Computed substitution energy and change in volume per atom of point defects in crystals that contain titanium

Below you will find substitution energy and change in volume per atom of 14 point defects in crystals that contain titanium. The numbers come from r2SCAN+D3(BJ)-ATM calculations run in the unnamed plane-wave code.

```
crystal,crystal structure,defect,substitution energy (eV),change in volume (%)
TiS2,CdI2 type,"Hf-doped, cell of 27 atoms",-0.714,2.024
TiTe2,CdI2 type,"Zr-doped, cell of 27 atoms",-0.542,1.643
ZrTiSe2S2,P3m1,"Br-doped, cell of 24 atoms",-0.203,1.659
TiAl3,Cu3Au type,"Hf-doped, cell of 32 atoms",0.083,1.077
TiB2,P6/mmm,"Sc-doped, cell of 24 atoms",0.681,1.971
Ti2GaC,P6_3/mmc,"B-doped, cell of 32 atoms",1.607,0.889
ZrHf2TiO8,P-42m,"Ta-doped, cell of 48 atoms",3.086,-0.448
TiN,rock salt,"Si-doped, cell of 54 atoms",3.751,-0.637
TiSe2,CdI2 type,"Cd-doped, cell of 27 atoms",4.049,0.869
SrTiO3,I4/mcm,"Re-doped, cell of 40 atoms",5.558,0.678
Sr3Ti2O7,I4/mmm,"Sb-doped, cell of 48 atoms",6.543,1.113
TiO2,Pnma,"As-doped, cell of 24 atoms",7.203,5.452
Hf3TiO8,P-43m,"Sb-doped, cell of 48 atoms",7.309,1.279
TiTaCN,R3m,"Bi-doped, cell of 28 atoms",7.550,3.692
```

Of all the crystals listed, As-doped TiO2 has the largest change in volume per atom (5.452 %) and Si-doped TiN the smallest (-0.637 %). Knowing the change in volume per atom of a crystal here tells you little about its substitution energy.

For the record, the defects carry no charge, and the energies assume atoms are exchanged with the pure elements.